### Computed Debye temperature and shear modulus for a set of crystals of three elements

For 9 crystals of three elements, the Debye temperature and shear modulus listed here were calculated with PBEsol, using the unnamed code.

\begin{tabular}{lrr}
\hline
crystal & elastic Debye temperature (K) & shear modulus (GPa) \\
\hline
In2HgTe4 (I-42m) & 152.86 & 14.60 \\
CaCuN (P6\_3/mmc) & 459.21 & 52.91 \\
LiCo2Sn (Heusler) & 428.21 & 72.48 \\
Ag6TeO6 (R-3) & 203.75 & 16.90 \\
Nb4C3N (Fmm2) & 646.76 & 148.71 \\
Sc4AlN5 (C2/m) & 908.67 & 159.67 \\
ZrTiO2 (P321) & 664.95 & 127.37 \\
LuBiO4 (C2/c) & 346.84 & 57.58 \\
LiYGe (P6\_3mc) & 421.15 & 57.36 \\
\hline
\end{tabular}

- With 159.67 GPa, Sc4AlN5 has the highest shear modulus in the table, and In2HgTe4 has the lowest, at 14.60 GPa.
- Broadly, the shear modulus and the Debye temperature move in the same direction: the higher the one, the higher the other, with some exceptions.
- One exception is LuBiO4: its shear modulus is higher than that of CaCuN (57.58 GPa against 52.91 GPa), yet its Debye temperature, 346.84 K, is lower than that of CaCuN, 459.21 K.
- Among the 3 crystals that contain nitrogen, the mean shear modulus is 120.43 GPa, compared with 57.72 GPa for the remaining ones.